## Crystals of space group P3m1: calculated longitudinal speed of sound and elastic constant C13

Using SevenNet, we computed the longitudinal speed of sound and elastic constant C13 of 16 crystals of space group P3m1 at the SevenNet-0 level. The results are listed in the table.

\begin{tabular}{lrr}
\hline
crystal & longitudinal speed of sound (km/s) & C13 (GPa) \\
\hline
Hg3TeSeS & 2.613 & 31 \\
Cd2TeS & 3.194 & 29 \\
MgCd3Te2Se2 & 3.257 & 29 \\
Cd3TeSeS & 3.296 & 31 \\
AlGa3In2Sb6 & 3.349 & 29 \\
AgPt2Ru & 4.003 & 147 \\
Mg4TeSe3 & 4.303 & 27 \\
MnFe2Pt & 4.306 & 68 \\
CdCu3S4 & 4.432 & 59 \\
HfCdN2 & 4.685 & 85 \\
Al3CuPt & 4.747 & 94 \\
CoNiPt & 5.050 & 163 \\
Mg6TeSeS4 & 5.065 & 31 \\
CoNiPd & 5.353 & 129 \\
AlCoNi & 5.925 & 98 \\
ScAlInN3 & 6.873 & 99 \\
\hline
\end{tabular}

Values of the elastic constant C13 span the interval between 27 GPa, found for Mg4TeSe3, and 163 GPa, found for CoNiPt. For the majority of entries, a crystal whose elastic constant C13 is higher than that of another also has a higher longitudinal speed of sound. Comparing AgPt2Ru and Mg6TeSeS4 shows a deviation from this behaviour, since AgPt2Ru combines a higher elastic constant C13 (147 GPa against 31 GPa) with a longitudinal speed of sound that is lower (4.003 km/s against 5.065 km/s). The mean elastic constant C13 is 130 GPa among the 3 crystals that contain cobalt and 58 GPa among the remaining ones.